The volume per atom, minimum optical phonon frequency and maximum zone-centre phonon frequency without LO shift of crystals that contain rhodium

The table below lists the volume per atom, minimum optical phonon frequency and maximum zone-centre phonon frequency without LO shift of 15 crystals that contain rhodium, as calculated with SevenNet-l3i5 in SevenNet 0.13.0.

```
crystal              volume per atom (Å³)  min. optical phonon at Γ (cm⁻¹)  max. phonon at Γ, no LO shift (cm⁻¹)
Co5Rh (C2/m)                        11.43                             76.0                                288.61
Co4Ni2Rh (R3m)                      11.50                             57.0                                349.63
Co2NiRhP2 (P-62m)                   11.60                            -92.4                                461.84
Co2NiRh (P3m1)                      11.92                             83.0                                317.23
Al4Fe2CoRh (P4/mmm)                 12.32                            146.0                                404.50
CoRh (P3m1)                         12.60                             24.9                                335.41
Co2RhIr (P3m1)                      12.80                             83.7                                296.02
Co3Rh3W2 (Amm2)                     13.45                            -37.9                                240.17
Li2GaRh (F-43m)                     13.55                            161.1                                423.27
Cu2PtRh (R3m)                       13.67                             65.0                                242.27
ScRh3C (Pm-3m)                      13.84                            100.5                                339.31
Zn4Cu2AuRh (Pmmm)                   14.15                             69.8                                205.15
TaPd3Rh5 (Imm2)                     15.05                             90.5                                189.73
Pt2Rh (CdI2 type)                   15.39                             52.2                                176.05
Rh3Ge2Se2 (R-3m)                    17.00                           -106.0                                277.72
```

Of the crystals in the table, Li2GaRh had the highest minimum optical phonon frequency, at 161.1 cm⁻¹, and Rh3Ge2Se2 the lowest, at -106.0 cm⁻¹. No clear relation between the minimum optical phonon frequency and the maximum zone-centre phonon frequency without LO shift was apparent in this table. The phonon frequencies were listed in the table with imaginary modes given as negative numbers. Any such mode showed that the structure was not stable in this form. Not all of these crystals were necessarily accessible in practice. The calculations did not address this, and some structures were purely hypothetical.